Calculations with rev-vdW-DF2, run in CP2K, provide the density of states near the Fermi level, mean nearest-neighbour distance and work function of the 8 films that contain arsenic below.

```
crystal             crystal structure                     film  DOS within 0.2 eV of the Fermi level (states/eV per atom)  mean nearest-neighbour distance (Å)  work function (eV)
NiSi2AsP2(010)                      –  11 Å, As at the surface                                                       0.42                                2.286               5.234
Sc5In5As4N6(11-20)                  –   8 Å, As at the surface                                                       0.37                                2.286               4.541
Cu4SbAs(001)                        –  12 Å, As at the surface                                                       0.44                                2.592               4.698
BaRh2As2(101)                  I4/mmm                    7.7 Å                                                       0.33                                2.605               3.736
BaRu2As2(101)                  I4/mmm                   11.8 Å                                                       0.70                                2.630               4.332
MoSiAs(001)                         –   8 Å, As at the surface                                                       0.83                                2.635               5.142
Hf2Ge2SbAs(100)                     –   8 Å, As at the surface                                                       0.55                                2.752               4.429
BaPdAs(11-20)                   P-6m2                    8.6 Å                                                       0.83                                2.769               3.375
```

Crystals with a higher density of states near the Fermi level tend to have a larger mean nearest-neighbour distance as well, though not in every case. NiSi2AsP2(010) runs against this trend. Its density of states near the Fermi level is higher than that of BaRh2As2(101) (0.42 states/eV per atom against 0.33 states/eV per atom), yet its mean nearest-neighbour distance is smaller (2.286 Å against 2.605 Å).